## Table of maximum atomic spin moment and gap between filled and empty levels for point defects in crystals that contain arsenic

Calculations with HSE06 in VASP supplied the maximum atomic spin moment and gap between filled and empty levels of the 16 point defects in crystals that contain arsenic shown in the table. The crystal structures were relaxed beforehand with PBE.

```
crystal,crystal structure,defect,max. spin moment of an atom (μB),gap between filled and empty levels (eV)
Ga4In2As5P,Pm,"Ti-doped, cell of 24 atoms",0.887,0.951
AlIn2As2P,Cm,25% Fe,3.754,0.874
GaInAsP,P3m1,"As-on-In antisite, cell of 36 atoms",0.000,0.663
GaInAs2,P3m1,"As-on-Ga antisite, cell of 36 atoms",0.001,0.579
In4Sb3As,P-43m,"As-on-In antisite, cell of 32 atoms",0.000,0.507
Al3Sb2As,Imm2,"Sb vacancy, −1% biaxial strain in the (001) plane, cell of 29 atoms",0.063,0.275
Ca3SbAs,Pmm2,"5.56% La, −1% biaxial strain in the (001) plane",0.052,0.178
Tl3AsO4,P6_3,"Si-doped, cell of 32 atoms",0.130,0.127
AlAs,wurtzite,4.17% Si,0.105,0.055
AlGaSbAs,Pmm2,25% Fe,3.301,0.000
GaInSbAs,R3m,"As vacancy, cell of 27 atoms",0.061,0.000
CdGeAsN,P3m1,"Ge vacancy, cell of 35 atoms",0.698,0.000
Ga4SbAs3,P-43m,"Sb vacancy, cell of 31 atoms",0.026,0.000
Al4GaSbAs4,R3m,"Al vacancy (site 2 of 4), cell of 29 atoms",0.085,0.000
Ga5InAsP5,P3m1,20% Ti,0.865,0.000
B2AsN,P-4m2,"N vacancy, cell of 31 atoms",0.092,0.000
```

A mean gap between filled and empty levels of 0.622 eV applies to the 4 crystals that contain phosphorus, while the rest average 0.143 eV. No consistent trend connects the gap between filled and empty levels with the maximum atomic spin moment in this table.